**Values of elastic constant C33, elastic constant C12 and transverse speed of sound for crystals that contain indium**

For 14 crystals that contain indium, the elastic constant C33, elastic constant C12 and transverse speed of sound were computed with PET-OMat-S+D3(BJ) using UPET 0.3.1, and the results are given in the table.

```
crystal,structure,C33 (GPa),C12 (GPa),transverse speed of sound (km/s)
InPS4,I-4,35,7.51,1.93
Ga3InP4,P-4m2,115,29.30,3.12
GaIn2P3,I-4m2,101,30.19,2.78
Ga2InSb3,P3m1,89,30.21,2.04
In2SbAs,P3m1,84,32.89,1.80
LiInS2,I-42d,59,33.54,2.20
ZnAlInSe4,I-4,53,36.14,2.11
Ga4In4Sb4AsP3,P3m1,117,40.01,2.27
In2AsP,P3m1,117,43.99,2.31
ScInB2S6,R-3,86,61.00,3.15
YIn5N6,P-3m1,294,96.90,3.41
YInN2,R-3m,293,102.52,3.71
Hf2InPt2Sb,I-42d,223,111.03,2.29
Sc2GaIn2N5,R3m,344,132.61,3.84
```

Of the crystals listed, Sc2GaIn2N5 has the highest transverse speed of sound, at 3.84 km/s, and In2SbAs has the lowest, at 1.80 km/s. Across the table, the elastic constant C33 is usually higher where the transverse speed of sound is higher. Against this tendency, the elastic constant C33 of ScInB2S6 is lower than that of Ga4In4Sb4AsP3, 86 GPa as opposed to 117 GPa, even though ScInB2S6 has the higher transverse speed of sound of the two (3.15 km/s as opposed to 2.27 km/s). Separating the 3 crystals that contain nitrogen from the rest gives mean transverse speed of sound values of 3.65 km/s and 2.36 km/s respectively.